## Table of density, band gap and volume per atom for crystals of space group Fm-3m

The data cover 17 crystals of space group Fm-3m. Their density, band gap and volume per atom were computed in VASP at the r2SCAN level. Whether all of these crystals can be produced is not settled by these calculations. Some are known only as computed structures.

```
crystal     density (g/cm³)  band gap (eV)  volume per atom (Å³)
Rb2YAgCl6               3.2           4.25                 29.97
Cs2NaBiCl6              3.7           4.21                 31.98
Cs2LaAgCl6              3.7           4.06                 32.98
Rb2LaAgCl6              3.2           3.99                 32.39
K2LaAgCl6               2.8           3.79                 32.10
Cs3InBr6                3.7           3.39                 43.99
K2WSnO6                 6.2           3.35                 12.71
Ba3WO6                  6.6           3.12                 17.38
Rb2AgBiF6               5.0           2.85                 19.80
Rb2TeI6                 4.3           1.52                 45.26
Tl2SnI6                 5.7           0.15                 41.46
Co9S8                   5.7           0.00                 13.49
K3Ba                    1.4           0.00                 74.28
Na3Au                   4.6           0.00                 23.77
Mn3Sn                   7.2           0.00                 16.26
KLaTa2O6                8.1           0.00                 13.04
Ba2CoWO6                7.7           0.00                 13.23
```

As a rule, a larger volume per atom comes with a lower density. The trend is clear but not strict. Rb2TeI6 and K2LaAgCl6 form an exception. The volume per atom of Rb2TeI6 is 45.26 Å³, against 32.10 Å³ for K2LaAgCl6. The density of Rb2TeI6 is 4.3 g/cm³, which is higher than the 2.8 g/cm³ of K2LaAgCl6.

A larger volume per atom would lower the density of Rb2TeI6. Heavier atoms raise it again. The mean atomic mass is 118 u for Rb2TeI6 and 54 u for K2LaAgCl6. The mass wins, and Rb2TeI6 is the denser of the two. The comparison of Tl2SnI6 with Rb2YAgCl6 gives another counterexample. For volume per atom, the values are 41.46 Å³ for Tl2SnI6 and 29.97 Å³ for Rb2YAgCl6, so the volume per atom of Tl2SnI6 is larger. For density, the values are 5.7 g/cm³ for Tl2SnI6 and 3.2 g/cm³ for Rb2YAgCl6, so the density of Tl2SnI6 is higher. The denser crystal is Tl2SnI6, although its volume per atom is larger than that of Rb2YAgCl6. The reason is the mean atomic mass. It is 143 u for Tl2SnI6 and 58 u for Rb2YAgCl6. In the series K2LaAgCl6 32.10 Å³, Rb2LaAgCl6 32.39 Å³, Cs2LaAgCl6 32.98 Å³, only one element changes, moving down its group. The volume per atom increases every time.